**Calculated band gaps of crystals that contain hydrogen**

Calculated values of band gaps follow for 11 crystals that contain hydrogen. Method: HSE06+D3(BJ). Program: VASP 6.6.1. Geometries come from an earlier relaxation with r2SCAN+D3(BJ). The mean atomic mass comes from the formula, not from the calculations.

| crystal | band gap (eV) | mean atomic mass (u) |
|---|---|---|
| InH2N (P3m1) | 3.110 | 32.71 |
| H2C5S2BrN2 (P2_1/c) | 1.950 | 19.51 |
| H8SeC9 (P2_1/c) | 3.288 | 10.84 |
| H10C14SNO (P2_1/c) | 1.776 | 8.90 |
| H9C14NO (P2_1/c) | 1.142 | 8.29 |
| H8C9S (P2_1/c) | 3.467 | 8.23 |
| H3C4N (P-1) | 0.467 | 8.13 |
| H8C13 (P-1) | 0.472 | 7.82 |
| H15C14SO (P-1) | 1.427 | 7.46 |
| H8C9O (P2_1/c) | 3.569 | 7.34 |
| H4C5 (P2_1/c) | 3.888 | 7.12 |

The mean atomic mass and the band gap show no obvious connection here.